Calculated formation energy and density of states near the Fermi level for crystals of two elements

Entries: 9 crystals of two elements. For each, formation energy and density of states near the Fermi level as calculated with PBEsol (VASP 6.6.1).

```
crystal   structure  formation energy (eV/atom)  DOS within 0.2 eV of the Fermi level (states/eV per atom)
Ta5As4         I4/m                     −0.5507                                                        0.3
Al6Cu          C2/m                     −0.0272                                                        0.4
Cu3Se2         P4mm                     −0.1050                                                        0.5
Mo3C2        P4/mbm                      0.1788                                                        0.6
Cu3Mo2       P4/nmm                      0.1770                                                        0.6
AlMo3    Cu3Au type                      0.0765                                                        0.8
CoRu8        I4/mmm                      0.1253                                                        1.1
ZrCu      CsCl type                     −0.1098                                                        1.4
HoSb      rock salt                     −0.9007                                                        8.8
```

HoSb has the highest density of states near the Fermi level in the table, 8.8 states/eV per atom. Ta5As4 has the lowest, 0.3 states/eV per atom. Density of states near the Fermi level and formation energy show no consistent trend here.